Calculated density and mean nearest-neighbour distance for crystals that contain selenium

Below you will find 12 crystals that contain selenium. Their density and mean nearest-neighbour distance were calculated with rev-vdW-DF2, and VASP 6.6.1 was the program used. Unlike the other columns, the mean atomic mass comes from the formula alone, not from the calculations.

\begin{tabular}{lrrrr}
\hline
crystal & structure & density (g/cm³) & mean nearest-neighbour distance (Å) & mean atomic mass (u) \\
\hline
Re3WTe5Se3 & P3m1 & 9.4 & 2.640 & 134.78 \\
HfReSe2S2 & P-6m2 & 7.7 & 2.540 & 97.79 \\
Mo2Te3Se & P3m1 & 7.5 & 2.672 & 108.95 \\
TaCrSe4 & Pmn2\_1 & 7.0 & 2.516 & 91.47 \\
Hf4Se3S5 & Cm & 6.6 & 2.565 & 92.60 \\
Sn2TeSe & Pmc2\_1 & 6.2 & 2.841 & 111.00 \\
BiSeCl & P6\_3mc & 6.0 & 2.885 & 107.80 \\
ZrTeSe & P6\_3mc & 5.9 & 2.778 & 99.27 \\
ZrSn3Se5S3 & P3m1 & 5.2 & 2.665 & 78.20 \\
Cd6SeS5 & P-4m2 & 4.8 & 2.562 & 76.14 \\
ZrTiSn2Se4S4 & P3m1 & 4.8 & 2.618 & 68.39 \\
Na2Ga2TeSe3 & P3m1 & 4.0 & 2.702 & 68.74 \\
\hline
\end{tabular}

As a general pattern, the density tends to be higher where the mean atomic mass is higher. Some crystals may not follow it. Exceptions do occur, such as Sn2TeSe compared with HfReSe2S2. With 111.00 u against 97.79 u, Sn2TeSe has the higher mean atomic mass, but its density (6.2 g/cm³) is lower than that of HfReSe2S2 (7.7 g/cm³). Since density is mean atomic mass divided by volume per atom, heavier atoms can be outweighed by a larger volume. That is what happens for Sn2TeSe: its volume per atom is 29.96 Å³, against 21.13 Å³ for HfReSe2S2, so it ends up less dense despite its heavier atoms.